### Crystals of space group Cm that contain carbon: lattice parameter b, density and volume per atom

We calculated lattice parameter b, density and volume per atom for 12 crystals of space group Cm that contain carbon. The method was optB88-vdW. The program was CP2K 2026.2. The results are listed below.

<table>
<tr><th>crystal</th><th>b (Å)</th><th>density (g/cm³)</th><th>volume per atom (Å³)</th></tr>
<tr><td>Si2GeC3</td><td>2.6072</td><td>3.4</td><td>13.43</td></tr>
<tr><td>TaSi2C3</td><td>2.6318</td><td>6.0</td><td>12.54</td></tr>
<tr><td>TaNbCN</td><td>3.0096</td><td>11.0</td><td>11.29</td></tr>
<tr><td>Si4SnC5</td><td>3.1872</td><td>4.2</td><td>11.51</td></tr>
<tr><td>Si5C3</td><td>3.2268</td><td>2.9</td><td>12.52</td></tr>
<tr><td>Si4GeSnC4</td><td>3.2848</td><td>4.4</td><td>13.38</td></tr>
<tr><td>Si4Ge2SnC3</td><td>3.4822</td><td>4.4</td><td>15.68</td></tr>
<tr><td>Si2GeSnC2</td><td>3.5155</td><td>4.8</td><td>15.67</td></tr>
<tr><td>Sn5C3</td><td>3.6897</td><td>6.0</td><td>21.65</td></tr>
<tr><td>Si4Ge4SnC</td><td>3.8755</td><td>4.3</td><td>20.55</td></tr>
<tr><td>GeSn2C</td><td>4.0049</td><td>5.8</td><td>23.05</td></tr>
<tr><td>LaYC2I2</td><td>4.0282</td><td>5.2</td><td>26.92</td></tr>
</table>

Crystals with a larger volume per atom mostly have a larger lattice parameter b as well. Si2GeC3 and Si4SnC5 are one exception to this. The volume per atom of Si2GeC3 is larger (13.43 Å³ against 11.51 Å³). Its lattice parameter b is smaller (2.6072 Å against 3.1872 Å). The 8 crystals that contain silicon have a mean volume per atom of 14.41 Å³. The others have a mean of 20.73 Å³.